### Density and minimum optical phonon frequency of crystals that contain tellurium

The density and minimum optical phonon frequency given here for 15 crystals that contain tellurium were calculated, with PET-OMat-S as the method and UPET as the code.

```
crystal             density (g/cm³)  min. optical phonon at Γ (cm⁻¹)
HfPdTe4 (P-3m1)                 7.6                            16.76
ScTlTe2 (R-3m)                  6.5                            42.97
GePbTeS (R3m)                   6.5                            44.87
NaBiTe2 (P4/mmm)                6.3                          -111.97
Sn7TeSe6 (C2/m)                 6.0                           -37.12
NaCuB2Te4 (I422)                5.7                           -87.86
AlAgTe2 (Pm)                    5.7                            14.88
GeSb2Te2S2 (I-4m2)              5.6                          -184.39
Ge2Sb2Te3Se2 (Cm)               5.6                           -93.25
Cd2TeSe (P-4m2)                 5.4                            39.15
Zn5Te3Se2 (R3m)                 5.3                            29.01
Cu2GeTeS2 (Imm2)                5.1                            65.27
TiSn3Te4S4 (R3m)                5.0                            39.45
Mn2TeS (R3m)                    4.2                            31.47
Na6SiTe (P-6m2)                 2.1                            30.54
```

We see no clear connection between the minimum optical phonon frequency and the density among these crystals. HfPdTe4 has the highest density in the table, 7.6 g/cm³, and Na6SiTe the lowest, 2.1 g/cm³.

By convention, the table lists imaginary phonon frequencies as negative numbers. If any appear, the structure in its present form is not stable.